Crystals of space group C2/m: calculated minimum direct gaps

This table gathers calculated values of minimum direct gaps for 10 crystals of space group C2/m. The calculations used HSE06@PBE and were run in GPAW. The crystal structures were relaxed beforehand with r2SCAN. The mean atomic mass is set by the formula, not by the calculations.

```
crystal,minimum direct gap (eV),mean atomic mass (u)
YInN2,2.389,57.94
TaNO,3.794,70.32
YAl3O6,6.381,26.58
Na2HfZnO4,5.147,44.23
YAlN2,2.776,35.98
TlAu3S2,1.391,143.23
YGaN2,2.933,46.66
CdBiS2Br,2.565,93.08
Pb7SeS6,0.782,122.98
YGaO3,5.094,41.33
```

Crystals with a higher mean atomic mass tend to have a smaller minimum direct gap. The trend does not hold for TaNO and YAlN2. Although TaNO has the higher mean atomic mass (70.32 u versus 35.98 u), its minimum direct gap of 3.794 eV is larger than the 2.776 eV of YAlN2. YAl3O6 shows the largest minimum direct gap in the table, at 6.381 eV, while Pb7SeS6 shows the smallest, at 0.782 eV. On average, the minimum direct gap is 5.104 eV for the 4 crystals that contain oxygen and 2.139 eV for the others. The minimum direct gap shows no steady trend as one element moves down its group (YAlN2 2.776 eV, YGaN2 2.933 eV, YInN2 2.389 eV).